Density and mean nearest-neighbour distance for a set of crystals that contain silicon

This section reports the density and mean nearest-neighbour distance of 9 crystals that contain silicon. The values were computed at the PET-MAD-S 1.6 level using UPET. The mean atomic mass is determined by the formula and does not depend on the calculations.

```
crystal       structure  mean atomic mass (u)  density (g/cm³)  mean nearest-neighbour distance (Å)
ScVSi2           Pmc2_1                  38.0              4.1                                2.479
Si3Ge4Sn             Cm                  61.7              4.4                                2.431
Ti8Si7Ge           Fmmm                  40.8              4.6                                2.606
SiGe8SnC2            Cm                  62.7              5.4                                2.200
TiMo2Si6           C222                  45.4              5.6                                2.519
Zr2Nb2Si3Ge          Pm                  65.6              6.5                                2.554
SiGePb2            C222                 128.8              8.5                                2.905
HfMoSiN             R3m                  79.1              9.6                                2.273
Hf6Ta2Si2GeC         C2                 131.1             12.8                                2.605
```

The density ranges from 4.1 g/cm³ for ScVSi2 to 12.8 g/cm³ for Hf6Ta2Si2GeC. The density and the mean atomic mass tend to increase together. Ti8Si7Ge and Si3Ge4Sn run against this tendency. Ti8Si7Ge has the higher density (4.6 g/cm³ against 4.4 g/cm³), yet its mean atomic mass is lower (40.8 u against 61.7 u). Si3Ge4Sn has the heavier atoms and yet the lower density. This follows from the volume per atom, which is 23.111 Å³ for Si3Ge4Sn against 14.690 Å³ for Ti8Si7Ge. Density equals mean atomic mass divided by volume per atom. The extra volume of Si3Ge4Sn more than offsets its heavier atoms.

Such calculations do not establish that the crystals can be made. Some of them have been described only on paper.